Computed lattice parameter a and minimum optical phonon frequency of selected crystals of space group P4/mmm

For 6 crystals of space group P4/mmm, we calculated the lattice parameter a and minimum optical phonon frequency with vdW-DF-cx, using VASP 6.6.1, and collect the results in the following table.

```json
[
  {"crystal": "CdPbS2", "a (Å)": 4.026, "min. optical phonon at Γ (cm⁻¹)": 37},
  {"crystal": "GaInSe2", "a (Å)": 4.000, "min. optical phonon at Γ (cm⁻¹)": 50},
  {"crystal": "CdSnS2", "a (Å)": 3.956, "min. optical phonon at Γ (cm⁻¹)": 53},
  {"crystal": "AlGaIr2", "a (Å)": 3.014, "min. optical phonon at Γ (cm⁻¹)": 90},
  {"crystal": "AlGaRu2", "a (Å)": 2.991, "min. optical phonon at Γ (cm⁻¹)": 146},
  {"crystal": "TiCu", "a (Å)": 2.665, "min. optical phonon at Γ (cm⁻¹)": 201}
]
```

At the two ends of the range in minimum optical phonon frequency are TiCu, with 201 cm⁻¹, and CdPbS2, with 37 cm⁻¹. When the crystals are sorted by minimum optical phonon frequency, they appear in the opposite order to that obtained by sorting them by lattice parameter a, without exception.